For 7 crystals that contain lutetium we calculated the volume per atom, density of states near the Fermi level and density with rev-vdW-DF2, running VASP, and the results are summarised below. The mean atomic mass column is derived from the formula and is not a result of the runs.

| crystal | structure | mean atomic mass (u) | volume per atom (Å³) | DOS within 0.2 eV of the Fermi level (states/eV per atom) | density (g/cm³) |
|---|---|---|---|---|---|
| LuAl2GaO6 | P4/mmm | 39.47 | 9.9 | 0.37 | 6.624 |
| LuIn3 | Cu3Au type | 129.86 | 23.9 | 0.41 | 9.024 |
| LuAl2InO6 | P4/mmm | 43.97 | 10.0 | 0.11 | 7.324 |
| LuMg | CsCl type | 99.64 | 25.1 | 1.14 | 6.583 |
| Lu2AlAuSe5 | P3m1 | 107.64 | 23.7 | 0.16 | 7.529 |
| LuGa3 | Cu3Au type | 96.03 | 18.3 | 0.38 | 8.726 |
| LuCu2Si2 | I4/mmm | 71.65 | 15.2 | 0.20 | 7.853 |

Of these crystals, LuMg has the largest volume per atom, at 25.1 Å³, whilst LuAl2GaO6 has the smallest volume per atom, at 9.9 Å³. In most cases a crystal with a higher mean atomic mass also has a larger volume per atom. Compare LuIn3 and LuMg: 129.86 u against 99.64 u for the mean atomic mass, but 23.9 Å³ against 25.1 Å³ for the volume per atom, so the volume per atom of LuIn3 is smaller despite its higher mean atomic mass. Averaged over the 3 crystals that contain aluminium, the volume per atom is 14.5 Å³. For the others it is 20.6 Å³.